Calculated effective hole mass, shear modulus, mean nearest-neighbour distance and bulk modulus of crystals that contain cadmium

This entry records calculated effective hole mass, shear modulus, mean nearest-neighbour distance and bulk modulus for 6 crystals that contain cadmium. All values were obtained with LDA as implemented in Quantum ESPRESSO 7.5.

\begin{tabular}{lrrrr}
\hline
crystal & hole mass (mₑ) & shear modulus (GPa) & mean nearest-neighbour distance (Å) & bulk modulus (GPa) \\
\hline
BeCd2Te2Se (P3m1) & 0.173 & 13.85 & 2.547 & 50.49 \\
MgCd2Te2Se (P3m1) & 0.194 & 14.95 & 2.686 & 46.03 \\
GaInCdTe4 (I-4) & 0.156 & 18.79 & 2.663 & 35.34 \\
CdF2 (fluorite) & 2.804 & 35.92 & 2.299 & 127.03 \\
CdPb2S3 (P-3m1) & 0.429 & 28.85 & 2.802 & 74.41 \\
ZnCd2HgS4 (P-4m2) & 0.197 & 20.68 & 2.430 & 71.96 \\
\hline
\end{tabular}

Of the crystals in the table, CdF2 has the largest effective hole mass (2.804 mₑ) and GaInCdTe4 the smallest (0.156 mₑ). A larger effective hole mass generally goes together with a higher bulk modulus in this table. MgCd2Te2Se and BeCd2Te2Se run against this tendency. MgCd2Te2Se has the larger effective hole mass of the two (0.194 mₑ against 0.173 mₑ), yet its bulk modulus is lower (46.03 GPa against 50.49 GPa). Taking the 3 crystals that contain tellurium as a group gives a mean effective hole mass of 0.174 mₑ, compared with 1.143 mₑ for the rest of the table.